This table contains 10 crystals that contain manganese and their elastic constant C33, Debye temperature and longitudinal speed of sound, each calculated with PET-OMat-S in UPET.

| crystal | structure | C33 (GPa) | elastic Debye temperature (K) | longitudinal speed of sound (km/s) |
|---|---|---|---|---|
| MnFeSb | P-62m | 103 | 205.1 | 3.902 |
| MnSe | wurtzite | 77 | 222.8 | 4.032 |
| MnPd4 | I4/mmm | 138 | 284.8 | 3.773 |
| MnCoNi3Pt3 | P-4m2 | 253 | 344.1 | 4.563 |
| Mn2Pd | P-3m1 | 189 | 364.3 | 4.382 |
| VMnAs2 | P-3m1 | 191 | 383.4 | 5.165 |
| MnFeNi3Ir3 | P-4m2 | 273 | 394.4 | 4.666 |
| Mn2Ni5Pt | P4/mmm | 234 | 429.8 | 5.269 |
| Mn4Co2SiGe | P-4m2 | 286 | 526.1 | 6.485 |
| Sr2MnFeO6 | P4/mmm | 223 | 577.9 | 6.658 |

In most cases, a higher Debye temperature goes with a higher elastic constant C33. Sr2MnFeO6 and MnFeNi3Ir3 run against this tendency: Sr2MnFeO6 has the higher Debye temperature (577.9 K against 394.4 K), yet its elastic constant C33 is lower (223 GPa against 273 GPa). Likewise, VMnAs2 has a higher Debye temperature than MnCoNi3Pt3 (383.4 K and 344.1 K, respectively), while the elastic constant C33 of VMnAs2 (191 GPa) is lower than that of MnCoNi3Pt3 (253 GPa). Mn4Co2SiGe shows the highest elastic constant C33, 286 GPa, while MnSe shows the lowest elastic constant C33, 77 GPa. For the 3 crystals that contain nickel, the mean elastic constant C33 is 253 GPa. For the remaining crystals it is 172 GPa.